Here we have 7 crystals that contain iridium, and the table gives their formation energies as we calculate them with PBE in SIESTA 5.4.2. The mean atomic mass in the table doesn't come from the calculations. We get it straight from the formula.

| crystal | structure | formation energy (eV/atom) | mean atomic mass (u) |
|---|---|---|---|
| CuAg2Ir3 | P3m1 | 0.2162 | 143 |
| Cu2Ir | CdI2 type | 0.0658 | 106 |
| ZnIr2B2 | I4/mmm | -0.3358 | 94 |
| CoNiCuIr | Pmm2 | 0.0765 | 93 |
| Co3Ir | Pmm2 | 0.0130 | 92 |
| Mn3Al3Ir2 | P-6m2 | -0.3985 | 79 |
| Al6Co3AgIr2 | P-3m1 | -0.5686 | 69 |

CuAg2Ir3 has the highest formation energy in the table, 0.2162 eV/atom, and Al6Co3AgIr2 has the lowest, -0.5686 eV/atom. When the formation energy goes up, the mean atomic mass mostly goes up with it. Take CoNiCuIr and Cu2Ir. The formation energy of CoNiCuIr is higher, 0.0765 eV/atom against 0.0658 eV/atom, but its mean atomic mass, 93 u, is lower than that of Cu2Ir, 106 u. If we split the table, the 3 crystals that contain copper average 0.1195 eV/atom in formation energy, while the rest average -0.3225 eV/atom.